The table lists the ionisation energy and electron affinity of 10 films that contain antimony, calculated with PBE in PySCF. Prior to these calculations, the structures were relaxed with PBEsol.

```
crystal            crystal structure                     film  ionisation energy (eV)  electron affinity (eV)
Al3SbP2(110)                       –  12 Å, Sb at the surface                     4.4                    4.42
BiSb2(0001)                        –  11 Å, Bi at the surface                     4.0                    3.95
BiSb(11-20)                      R3m                    4.4 Å                     4.3                    4.32
AlIn2Sb2As(11-20)               P3m1                    8.9 Å                     4.7                    3.82
AlIn2Sb2P(010)                  Imm2                    8.8 Å                     4.5                    4.09
IrSbTe(100)                   Pca2_1                   16.0 Å                     4.9                    4.59
Al6SbAs2P3(100)                   C2                    6.0 Å                     5.3                    5.26
Al4BSb5(100)                    Imm2                    8.4 Å                     4.8                    4.29
LaSbTe(100)                        –   9 Å, Te at the surface                     4.3                    4.19
Ba2AgSb(110)                 Heusler                   11.6 Å                     2.7                    2.65
```

The electron affinity was largest for Al6SbAs2P3(100) (5.26 eV) and smallest for Ba2AgSb(110) (2.65 eV). On the whole, the ionisation energy and the electron affinity rose together: crystals whose ionisation energy was higher mostly also had a larger electron affinity.

For AlIn2Sb2As(11-20) and BiSb(11-20), the relation was reversed: AlIn2Sb2As(11-20) had the higher ionisation energy (4.7 eV, compared with 4.3 eV), yet its electron affinity (3.82 eV) was smaller than that of BiSb(11-20) (4.32 eV). A further exception was found for Al4BSb5(100) and Al3SbP2(110). Although the ionisation energy of Al4BSb5(100) was higher (4.8 eV vs. 4.4 eV), its electron affinity of 4.29 eV was smaller than the 4.42 eV of Al3SbP2(110).